Bulk modulus and minimum direct gap for a set of crystals that contain gallium

For each of 9 crystals that contain gallium, the table gives bulk modulus and minimum direct gap. Values are results of r2SCAN calculations carried out with GPAW. These calculations do not establish whether all of these crystals can be made. Some exist only on paper.

| crystal | structure | bulk modulus (GPa) | minimum direct gap (eV) |
|---|---|---|---|
| AlGa2SbP2 | P3m1 | 74.9 | 0.332 |
| AlGaSbP | Pmm2 | 69.1 | 0.759 |
| Ga2SbP | P-4m2 | 68.3 | 0.547 |
| LiGaSi | half-Heusler | 65.3 | 1.524 |
| GaP | Pa-3 | 84.5 | 0.538 |
| Li2Ga2TeS3 | C2 | 42.1 | 3.005 |
| Ga3As2P | P3m1 | 79.1 | 1.286 |
| Al3GaH12 | R-3m | 36.5 | 3.724 |
| GaIn2AsP2 | Imm2 | 71.0 | 0.969 |

A higher bulk modulus mostly goes with a smaller minimum direct gap in this set. Ga3As2P and Ga2SbP do not follow this tendency. Ga3As2P has the higher bulk modulus (79.1 GPa against 68.3 GPa), but its minimum direct gap (1.286 eV) is larger than that of Ga2SbP (0.547 eV).